Calculated lattice parameter a and band gap for crystals of space group P-3m1 that contain tellurium

Calculated values of lattice parameter a and band gap are given for 9 crystals of space group P-3m1 that contain tellurium. The calculations used r2SCAN+rVV10 in VASP. Mean atomic masses are taken from the formulae, not from the calculations.

```
crystal    mean atomic mass (u)  a (Å)  band gap (eV)
WMoTeSe3                    107   3.37          0.842
ZrWTeSe3                    107   3.56          0.000
ReWTe4                      147   3.59          0.000
ZrTeSe                       99   3.89          0.000
GeAs4Te6S                    97   4.02          0.402
Ga4GeTe7                    104   4.03          0.000
Ge2As2Te5                   104   4.11          0.301
GeSb4Te6S                   113   4.22          0.290
GeBi4Te6S                   142   4.31          0.583
```

Sorting by lattice parameter a does not bring the band gap into any clear order. With one element replaced by the next one down its group each time, the band gap changes direction along the way: GeAs4Te6S 0.402 eV, GeSb4Te6S 0.290 eV, GeBi4Te6S 0.583 eV.